For 10 crystals of four elements, the elastic constant C44, elastic constant C11 and density were calculated with PET-OMat-S in UPET, and the results are collected below.

```
crystal     structure  C44 (GPa)  C11 (GPa)  density (g/cm³)
HfVCN             R3m     145.76     446.41           10.052
AlInFe2Cu2      P-6m2      31.05     179.43            7.553
Y3V3Tl2C2       P-4m2      43.60     170.60            7.479
ZrNb4AlN6        P3m1     160.77     381.07            7.337
Zr3HfAl2C2       P3m1      83.61     242.80            6.390
VGaSnC           P3m1      32.59     127.40            6.036
Sn8Te4SeS3       R-3m      38.41      74.85            5.834
Ga2InSbAs2      I-4m2      37.58      92.93            5.237
RbK3Na4Se4      P-43m       0.59      35.16            2.482
SrLiAl3P4       P-43m       9.17      82.70            2.423
```

The density and the elastic constant C11 largely go together: a higher density usually comes with a higher elastic constant C11. Not every pair fits, however. Compared with ZrNb4AlN6, AlInFe2Cu2 has the higher density, 7.553 g/cm³ against 7.337 g/cm³, and still its elastic constant C11 of 179.43 GPa is lower than the 381.07 GPa of ZrNb4AlN6. The comparison of Y3V3Tl2C2 with ZrNb4AlN6 shows that a similar density (7.479 g/cm³ and 7.337 g/cm³) does not imply a similar elastic constant C11 (170.60 GPa and 381.07 GPa).

Calculations of this kind do not tell us whether all of these crystals can actually be made, and some of them exist only on paper.